For 11 crystals that contain niobium we have calculated the Fermi velocity and density of states near the Fermi level with LDA, using GPAW 26.7.0, and the results are collected in the following table. The crystal structures had been relaxed beforehand with another method, PBEsol. The mean atomic mass in the table is not a result of the calculations. It follows directly from the formula.

<table>
<tr><th>crystal</th><th>structure</th><th>mean Fermi velocity (×10⁵ m/s)</th><th>DOS within 0.2 eV of the Fermi level (states/eV per atom)</th><th>mean atomic mass (u)</th></tr>
<tr><td>NbNiSi2</td><td>Pmmm</td><td>4.214</td><td>0.505</td><td>51.9</td></tr>
<tr><td>Nb2CN</td><td>P4/mmm</td><td>8.315</td><td>0.415</td><td>53.0</td></tr>
<tr><td>Nb2CO</td><td>R-3m</td><td>7.212</td><td>0.300</td><td>53.5</td></tr>
<tr><td>TiNb</td><td>Cmmm</td><td>3.823</td><td>1.645</td><td>70.4</td></tr>
<tr><td>HfNbC2</td><td>R-3m</td><td>6.442</td><td>0.311</td><td>73.9</td></tr>
<tr><td>TaNbC2</td><td>P-6m2</td><td>6.049</td><td>0.438</td><td>74.5</td></tr>
<tr><td>TaNbN2</td><td>P3m1</td><td>3.249</td><td>0.251</td><td>75.5</td></tr>
<tr><td>NbGe2Sn</td><td>P-4m2</td><td>3.518</td><td>0.763</td><td>89.2</td></tr>
<tr><td>Y2ZrNb</td><td>Pmm2</td><td>2.496</td><td>1.201</td><td>90.5</td></tr>
<tr><td>TaNbAsP</td><td>Imm2</td><td>3.354</td><td>0.154</td><td>94.9</td></tr>
<tr><td>Y2HfNb</td><td>Pmm2</td><td>2.522</td><td>1.234</td><td>112.3</td></tr>
</table>

As a broad tendency, the crystals with the higher Fermi velocity are those with the lower mean atomic mass, but the tendency admits exceptions. The tendency does not hold for Nb2CO and NbNiSi2. Here the crystal with the higher Fermi velocity, Nb2CO (7.212 ×10⁵ m/s against 4.214 ×10⁵ m/s), has the higher mean atomic mass: 53.5 u against 51.9 u. If we separate the 4 crystals that contain carbon from the rest, the mean Fermi velocity is 7.005 ×10⁵ m/s in the first group and 3.311 ×10⁵ m/s in the second.